## Band gap and mean nearest-neighbour distance of films that contain fluorine

For 13 films that contain fluorine, the band gap and mean nearest-neighbour distance were calculated with PBEsol using GPAW, and the results are given below.

| crystal | crystal structure | film | band gap (eV) | mean nearest-neighbour distance (Å) |
|---|---|---|---|---|
| FeNiF4(010) | Cmmm | 13.4 Å | 0.000 | 2.009 |
| RbF(001) | rock salt | 14.0 Å | 5.027 | 2.774 |
| Ge2Sn2F(0001) | – | 14 Å, H-capped, F at the surface | 0.000 | 2.285 |
| ZnF2(110) | rutile | 10.0 Å | 2.982 | 1.987 |
| Si4F(111) | – | 13 Å, H-capped, F at the surface | 0.695 | 2.060 |
| Na2CuF4(010) | P2_1/c | 4.6 Å | 1.204 | 2.001 |
| PdF2(001) | rutile | 5.2 Å | 0.000 | 1.980 |
| PbBrF(100) | P4/nmm | 10.4 Å | 2.747 | 2.611 |
| YOF(0001) | R-3m | 18.8 Å | 4.680 | 2.288 |
| PdF4(110) | I4_1md | 9.3 Å | 0.000 | 1.892 |
| BaClF(100) | P4/nmm | 4.4 Å | 5.632 | 2.694 |
| Cd3Br4F2(100) | I4/mmm | 11.9 Å | 1.778 | 2.398 |
| SrF2(111) | fluorite | 10.0 Å | 6.463 | 2.482 |

As a tendency, the mean nearest-neighbour distance was larger for crystals with a larger band gap. ZnF2(110) was an exception when compared with Ge2Sn2F(0001). Its band gap was larger, 2.982 eV against 0.000 eV, and yet its mean nearest-neighbour distance was smaller, 1.987 Å against 2.285 Å. RbF(001) had the largest mean nearest-neighbour distance in the table (2.774 Å), and PdF4(110) had the smallest mean nearest-neighbour distance (1.892 Å).